Computed bulk modulus, mean nearest-neighbour distance and elastic constant C11 for crystals that contain gallium

This table covers 8 crystals that contain gallium. The bulk modulus, mean nearest-neighbour distance and elastic constant C11 shown for each were computed with PET-MAD-S 1.6+D3(BJ), and the runs were done in UPET.

| crystal | structure | bulk modulus (GPa) | mean nearest-neighbour distance (Å) | C11 (GPa) |
|---|---|---|---|---|
| GaInAg2Se4 | I-4 | 53 | 2.49 | 66.22 |
| AlGaAg2Se4 | I-4 | 56 | 2.45 | 75.05 |
| GaInAg2S4 | I-4 | 62 | 2.37 | 77.12 |
| AlGa2Sb3 | I-4m2 | 52 | 2.65 | 93.66 |
| AlGaSbAs | R3m | 61 | 2.50 | 110.88 |
| AlGa2As3 | I-4m2 | 67 | 2.44 | 129.51 |
| AlGa2P3 | I-4m2 | 82 | 2.35 | 157.36 |
| Ga3In2N5 | I-4m2 | 170 | 2.00 | 310.19 |

There is a tendency for the elastic constant C11 and the bulk modulus to rise together, so a higher elastic constant C11 usually comes with a higher bulk modulus. Compare AlGa2Sb3 and AlGaAg2Se4. The elastic constant C11 is higher for AlGa2Sb3 (93.66 GPa against 75.05 GPa), but the bulk modulus of AlGa2Sb3 is lower (52 GPa against 56 GPa), contrary to the trend.

In this table, Ga3In2N5 has the highest elastic constant C11, at 310.19 GPa, and GaInAg2Se4 the lowest, at 66.22 GPa. Along AlGa2P3 157.36 GPa, AlGa2As3 129.51 GPa, AlGa2Sb3 93.66 GPa, where one element moves down its group and the rest stays the same, the elastic constant C11 goes down at every step. The mean elastic constant C11 is 72.80 GPa for the 3 crystals that contain silver and 160.32 GPa for all others.